# Results for effective electron mass, elastic constant C13 and elastic constant C12 of crystals that contain magnesium

The following table gives the calculated effective electron mass, elastic constant C13 and elastic constant C12 of 18 crystals that contain magnesium. The calculations were carried out with PBE in GPAW 26.7.0.

\begin{tabular}{lrrr}
\hline
crystal & electron mass (mₑ) & C13 (GPa) & C12 (GPa) \\
\hline
Mg2TeSe (P-6m2) & 0.321 & 26.81 & 39.84 \\
MgZnF4 (P-42\_1m) & 0.512 & 72.15 & 82.18 \\
MgCdS2 (R3m) & 0.194 & 35.38 & 41.54 \\
MgTiSe3 (R-3) & 1.039 & 40.18 & 40.37 \\
Mg2GeO4 (P-3m1) & 0.372 & 55.99 & 70.81 \\
Mg2SiSnN4 (I-4) & 0.253 & 123.17 & 97.17 \\
MgCd3Te2Se2 (P3m1) & 0.087 & 25.06 & 30.39 \\
MgTe (wurtzite) & 0.174 & 23.39 & 28.03 \\
BaMg2AsP (P4mm) & 0.353 & 24.83 & 10.43 \\
MgCdSn2O6 (R3) & 0.221 & 74.00 & 121.03 \\
RbMg2AsS (I-4m2) & 0.161 & 15.81 & 23.10 \\
CaMg2Sb2 (P-3m1) & 0.300 & 21.18 & 27.50 \\
Mg3TeSeS (P3m1) & 0.223 & 27.92 & 31.61 \\
Mg4PCl5 (P-62m) & 0.331 & 14.20 & 35.85 \\
SrMgS2 (R-3m) & 0.452 & 36.14 & 40.77 \\
CaMg2Bi2 (P-3m1) & 0.040 & 19.11 & 24.08 \\
Mg2ZnCdO4 (P3m1) & 0.236 & 80.15 & 83.07 \\
MgZnBeTe3 (P3m1) & 0.138 & 24.96 & 27.65 \\
\hline
\end{tabular}

Of all entries, the elastic constant C12 of MgCdSn2O6 is the highest, with 121.03 GPa. The elastic constant C12 of BaMg2AsP is the lowest, with 10.43 GPa. The elastic constant C12 tends to be higher where the elastic constant C13 is higher. Comparison of BaMg2AsP with Mg4PCl5 shows a departure from this pattern. The elastic constant C13 of BaMg2AsP is higher (24.83 GPa compared with 14.20 GPa), whereas its elastic constant C12 is lower (10.43 GPa compared with 35.85 GPa).